Calculated volume per atom, maximum atomic spin moment and density of states near the Fermi level for crystals that contain indium

For 9 crystals that contain indium, volume per atom, maximum atomic spin moment and density of states near the Fermi level as calculated with PBE using VASP. Mean atomic mass: from the formula, not from the calculations.

\begin{tabular}{lrrrrr}
\hline
crystal & structure & volume per atom (Å³) & mean atomic mass (u) & max. spin moment of an atom (μB) & DOS within 0.2 eV of the Fermi level (states/eV per atom) \\
\hline
InCoAgSb & Pmn2\_1 & 20.3 & 100.85 & 0.5 & 0.60 \\
InCoNi & P6\_3/mmc & 14.1 & 77.48 & 0.8 & 1.27 \\
Li2VInO4 & P2/m & 10.3 & 30.45 & 1.8 & 0.35 \\
K2InCoF6 & Fm-3m & 16.0 & 36.59 & 2.3 & 0.88 \\
CrAlInCu & P4mm & 15.6 & 64.34 & 2.4 & 0.46 \\
Sr2NdIn & Heusler & 37.9 & 108.58 & 3.5 & 2.35 \\
Ca2NdIn & Heusler & 32.6 & 84.80 & 3.5 & 2.36 \\
MnIn2FeO6 & R3 & 11.4 & 43.64 & 3.6 & 0.57 \\
ScMnIn2Ni4 & R-3m & 14.7 & 70.54 & 3.6 & 0.61 \\
\hline
\end{tabular}

Volume per atom and density of states near the Fermi level tend to rise together in this table. InCoAgSb and InCoNi go against this. InCoAgSb has the larger volume per atom (20.3 Å³ against 14.1 Å³) but a lower density of states near the Fermi level (0.60 states/eV per atom against 1.27 states/eV per atom). Density of states near the Fermi level is highest for Ca2NdIn (2.36 states/eV per atom) and lowest for Li2VInO4 (0.35 states/eV per atom).